The following table gives calculated surface energy and density of states near the Fermi level for 10 films with (110) faces. The calculations used PBE as implemented in GPAW with local orbitals.

```
crystal       crystal structure    film  surface energy (J/m²)  DOS within 0.2 eV of the Fermi level (states/eV per atom)
Mg2Pb(110)         antifluorite  14.7 Å                   0.51                                                        0.1
TlBi(110)           zinc blende   7.4 Å                   0.23                                                        0.2
MgAu(110)             CsCl type  14.0 Å                   0.98                                                        0.3
HfNbC2(110)              P4/mmm   4.6 Å                   1.80                                                        0.3
InAu(110)                P4/mmm   8.0 Å                   0.45                                                        0.3
CoRuSi2(110)             P4/mmm   8.2 Å                   1.23                                                        0.4
HfN(110)              rock salt   9.6 Å                   2.78                                                        0.4
Zr2CuOs(110)             P4/mmm   4.6 Å                   1.67                                                        0.9
YCu(110)              CsCl type   7.4 Å                   1.16                                                        0.9
Al2CoRh(110)             P4/mmm   4.2 Å                   2.14                                                        1.0
```

In most pairs of crystals, the one whose surface energy is higher also has the higher density of states near the Fermi level. HfNbC2(110) has a higher surface energy than YCu(110) (1.80 J/m² against 1.16 J/m²), yet its density of states near the Fermi level is lower, at 0.3 states/eV per atom against 0.9 states/eV per atom. The tendency is also broken by HfN(110) and Zr2CuOs(110), since the higher surface energy belongs to HfN(110) (2.78 J/m², against 1.67 J/m² for Zr2CuOs(110)) while HfN(110) has the lower density of states near the Fermi level (0.4 states/eV per atom, against 0.9 states/eV per atom). Of all entries, the highest density of states near the Fermi level belongs to Al2CoRh(110) (1.0 states/eV per atom) and the lowest density of states near the Fermi level to Mg2Pb(110) (0.1 states/eV per atom).